This memo covers 8 crystals that contain oxygen. For each one the table gives the density, mean nearest-neighbour distance and effective hole mass, calculated with rMS-RPBEl in VASP 6.6.1.

```
crystal	structure	density (g/cm³)	mean nearest-neighbour distance (Å)	hole mass (mₑ)
TaAlPb2O6	P4/mmm	9.550	2.1034	0.49
HfGeO4	Cmmm	7.820	1.9503	1.72
Ba2BiSbO6	R-3	7.202	2.2057	0.79
Sr2SiO4	I4/mmm	5.082	2.0489	1.22
Zr2HfTiS4O4	C2	4.450	2.1147	0.35
Zr2HfTiS6O2	C2	3.817	2.2136	0.90
Ca2SiO4	I4/mmm	3.703	1.9702	1.18
SiO2	P4_12_12	2.103	1.6215	1.66
```

Of all entries, HfGeO4 shows the largest effective hole mass (1.72 mₑ), while Zr2HfTiS4O4 shows the smallest effective hole mass (0.35 mₑ). I see a tendency for the effective hole mass to run against the mean nearest-neighbour distance: where the mean nearest-neighbour distance is larger, the effective hole mass is mostly smaller.

Not every crystal fits. Compared with TaAlPb2O6, Zr2HfTiS6O2 has a larger mean nearest-neighbour distance (2.2136 Å versus 2.1034 Å) but a larger effective hole mass (0.90 mₑ versus 0.49 mₑ). Taking only the 3 crystals that contain silicon, I get a mean effective hole mass of 1.35 mₑ, compared with 0.85 mₑ for all other entries.